# Calculated outward shift of the neighbours and defect formation energy of silicon vacancies

Calculations with PET-OMAD-S in UPET give the outward shift of the neighbours and defect formation energy for the 6 silicon vacancies in the table below.

| crystal | crystal structure | defect | mean outward shift of neighbours (Å) | defect formation energy (eV) |
|---|---|---|---|---|
| SiC | P6_3mc | Si vacancy (site 2 of 3), cell of 47 atoms | 0.206 | 7.106 |
| Si9Ge | Cm | Si vacancy (site 9 of 9), cell of 29 atoms | -0.415 | 2.935 |
| ZrTiSi2 | Pmn2_1 | Si vacancy (next to 2 Si, 3 Ti and 4 Zr), cell of 31 atoms | -0.023 | 2.540 |
| Ti4Si3Ge | P2/m | Si vacancy (site 1 of 3), cell of 31 atoms | -0.013 | 2.149 |
| ZrTi3Si8 | Amm2 | Si vacancy (next to 6 Si, 4 Ti and 2 Zr), cell of 35 atoms | -0.022 | 1.266 |
| Si3GeSnC3 | P3m1 | Si vacancy (site 2 of 3), cell of 31 atoms | 0.075 | -0.113 |

In this table, the outward shift of the neighbours and the defect formation energy show no clear relation to each other.

The defects are neutral, and their energies refer to atoms exchanged with the pure elements.